# Hydrogen-doped crystals that contain oxygen and their calculated maximum gap near the Fermi level and maximum atomic spin moment

The table lists the maximum gap near the Fermi level and maximum atomic spin moment of 7 hydrogen-doped crystals that contain oxygen. All values were calculated with PBEsol in the unnamed plane-wave code.

```json
[
  {"crystal": "Y2O3", "crystal structure": "Ia-3", "defect": "H-doped, cell of 40 atoms", "max. gap near the Fermi level (eV)": 3.493, "max. spin moment of an atom (μB)": 0.06},
  {"crystal": "BeO", "crystal structure": "P4_2/mnm", "defect": "H-doped, cell of 64 atoms", "max. gap near the Fermi level (eV)": 5.264, "max. spin moment of an atom (μB)": 0.07},
  {"crystal": "HfO2", "crystal structure": "Pca2_1", "defect": "H-doped, cell of 24 atoms", "max. gap near the Fermi level (eV)": 3.371, "max. spin moment of an atom (μB)": 0.09},
  {"crystal": "Y2Si2O7", "crystal structure": "P2_1/m", "defect": "H-doped, cell of 44 atoms", "max. gap near the Fermi level (eV)": 3.382, "max. spin moment of an atom (μB)": 0.09},
  {"crystal": "GeO2", "crystal structure": "P4_12_12", "defect": "H-doped, cell of 24 atoms", "max. gap near the Fermi level (eV)": 2.167, "max. spin moment of an atom (μB)": 0.10},
  {"crystal": "SiO2", "crystal structure": "C2/c", "defect": "H-doped, cell of 36 atoms", "max. gap near the Fermi level (eV)": 3.418, "max. spin moment of an atom (μB)": 0.13},
  {"crystal": "VTlO3", "crystal structure": "Pbcm", "defect": "H-doped, cell of 40 atoms", "max. gap near the Fermi level (eV)": 2.211, "max. spin moment of an atom (μB)": 0.54}
]
```

- In most cases, a larger maximum gap near the Fermi level goes with a smaller maximum atomic spin moment.
- A counterexample is found in H-doped SiO2 and H-doped HfO2. With 3.418 eV against 3.371 eV, H-doped SiO2 has the larger maximum gap near the Fermi level. With 0.13 μB against 0.09 μB, its maximum atomic spin moment is still larger than that of H-doped HfO2.
- The maximum gap near the Fermi level ranges from 2.167 eV for H-doped GeO2 to 5.264 eV for H-doped BeO.